# Crystals that contain zirconium: formation energies

Using GPAW 26.7.0 with r2SCAN, formation energies were computed for 12 crystals that contain zirconium, and these values make up the table below. Unlike the other columns, the mean atomic mass comes from the chemical formula, not from the calculations.

\begin{tabular}{lrrr}
\hline
crystal & structure & mean atomic mass (u) & formation energy (eV/atom) \\
\hline
Sr3Sc2ZrO9 & P-3m1 & 39.20 & -3.1839 \\
BaZr2PbO6 & Fm-3m & 62.30 & -3.1322 \\
ZrHfGe2O8 & P422 & 45.25 & -2.7673 \\
ZrHfTi2N4 & Cmme & 52.68 & -1.8861 \\
Zr2Hf2CN2 & I-4m2 & 82.78 & -1.3967 \\
ZrHfTiRuN4 & Pm & 59.33 & -1.3483 \\
ZrHfMoN3 & P3m1 & 67.95 & -1.3422 \\
ZrZnN2 & P3m1 & 46.15 & -1.1350 \\
ZrTa2C3 & C2/m & 81.53 & -0.8831 \\
ZrTiAl6 & I4mm & 37.62 & -0.4846 \\
Zr2TiMoSi8 & Amm2 & 45.91 & -0.4660 \\
ZrTa3Si8 & Amm2 & 71.56 & -0.3463 \\
\hline
\end{tabular}

Comparing formation energy with mean atomic mass row by row, no consistent pattern appears. Reading down the column, ZrTa3Si8 has the highest formation energy, −0.3463 eV/atom, and Sr3Sc2ZrO9 the lowest, −3.1839 eV/atom.